Below, the elastic constant C44 and Young's modulus of 17 crystals of space group R-3m that contain palladium are shown. These values were obtained from EAM calculations in LAMMPS.

```
crystal,C44 (GPa),Young's modulus (GPa)
Cu3Pd2,34,103.6
AuPd4,37,118.2
Fe3Pd2,44,134.3
Fe4Pd3,44,134.7
Ni3Pd2,46,136.8
CoNi3Pd4,48,143.0
Ni2PdPt,50,151.9
Co2NiPd,51,153.9
Zr2FePd3,51,163.4
Ni3Pd,51,158.1
Co3NiPd4,54,162.0
Co4AgPd3,54,163.3
Co3Pd2,55,166.3
Pd5Pt3,55,176.2
Pd2Pt3,55,177.6
PdPt3,56,176.6
PdPt4,57,176.6
```

The Young's modulus ranges from 103.6 GPa for Cu3Pd2 to 177.6 GPa for Pd2Pt3. Crystals with a higher elastic constant C44 mostly have a higher Young's modulus as well. This is a tendency, not a strict rule.

Co3NiPd4 is an exception. Its elastic constant C44 is higher than that of Zr2FePd3 (54 GPa against 51 GPa). Yet its Young's modulus, 162.0 GPa, is lower than that of Zr2FePd3, 163.4 GPa. If only the 5 crystals that contain platinum are taken, the mean Young's modulus is 171.8 GPa. For the others, the mean is 144.8 GPa.